I have now computed band gaps for 7 crystals of three elements with r2SCAN, running VASP, and the results are collected in the following table. The starting point was a set of structures relaxed earlier with PBEsol. Mean atomic masses follow from the formulas alone. They are not output of the calculations.

| crystal | mean atomic mass (u) | band gap (eV) |
|---|---|---|
| CaSO4 (F-43m) | 22.7 | 5.8 |
| Zr2HfO6 (P-3m1) | 50.8 | 4.0 |
| Na4SnS4 (P-42_1c) | 37.7 | 2.7 |
| Si10GeSn (Cm) | 39.3 | 0.5 |
| Co4NiSn10 (I4/mmm) | 98.8 | 0.0 |
| HfWN2 (P4/mmm) | 97.6 | 0.0 |
| Al3CoNi2 (P-3m1) | 42.9 | 0.0 |

I see a general tendency for a larger band gap to go with a lower mean atomic mass. The trend fails for Zr2HfO6 and Si10GeSn. Zr2HfO6 leads in band gap, 4.0 eV to 0.5 eV, and yet its mean atomic mass of 50.8 u is higher than the 39.3 u of Si10GeSn.